**Crystals that contain phosphorus compared by band gap and mean nearest-neighbour distance**

Calculations with r2SCAN in the unnamed code give the band gap and mean nearest-neighbour distance of the 8 crystals that contain phosphorus collected in the table. The mean atomic mass is not a result of the calculations. It follows directly from the chemical formula.

```
crystal,structure,band gap (eV),mean nearest-neighbour distance (Å),mean atomic mass (u)
NiAsP,Pca2_1,0.000,2.282,54.9
In6AsP5,C222,0.859,2.565,76.6
Li2AuP,P6_3/mmc,0.000,2.519,60.5
Ga4SbAs2P,Cm,0.379,2.429,72.7
MgNi2P,Pnma,0.000,2.320,43.2
Hg2PBr,R-3m,0.000,2.805,128.0
MgCdSn2P4,I-4,1.319,2.531,62.3
AlGa2P3,Imm2,1.912,2.363,43.2
```

By and large, mean atomic mass and mean nearest-neighbour distance rise together in this table, with a higher mean atomic mass usually meaning a larger mean nearest-neighbour distance. Compare NiAsP with AlGa2P3. The mean atomic mass of NiAsP is 54.9 u, that of AlGa2P3 43.2 u, and yet the mean nearest-neighbour distance of NiAsP (2.282 Å) is smaller than that of AlGa2P3 (2.363 Å). No crystal in the table exceeds Hg2PBr in mean nearest-neighbour distance, which reaches 2.805 Å there, and none falls below NiAsP, at 2.282 Å.